### Elastic constant C13, bulk modulus, effective hole mass and effective electron mass of crystals that contain indium

The table below gathers 9 crystals that contain indium and gives their elastic constant C13, bulk modulus, effective hole mass and effective electron mass, all calculated with PBE+D3(BJ) in CP2K 2026.2.

```
crystal	C13 (GPa)	bulk modulus (GPa)	hole mass (mₑ)	electron mass (mₑ)
InAlN2 (P-4m2)	129	160	0.343	0.157
AlIn2P3 (I-4m2)	57	72	0.211	0.112
AlInS3 (P6_3/mmc)	47	84	0.712	0.145
InAlSb2 (P-4m2)	36	47	0.083	0.038
LaInTe3 (P3m1)	24	32	0.445	0.313
In2SeS (P-6m2)	15	30	0.156	0.092
GaInSe2 (R3m)	13	27	0.118	0.072
GaInS2 (R3m)	12	34	0.292	0.156
In2Te5 (I4/m)	10	23	0.320	0.332
```

As a rule, crystals with a higher bulk modulus here also have a higher elastic constant C13, though the pattern is not without exceptions. The trend does not always hold. GaInS2 has a higher bulk modulus than In2SeS (34 GPa against 30 GPa), yet its elastic constant C13 is lower: 12 GPa compared with 15 GPa. A mean bulk modulus of 91 GPa for the 4 crystals that contain aluminium stands against 29 GPa for all the others.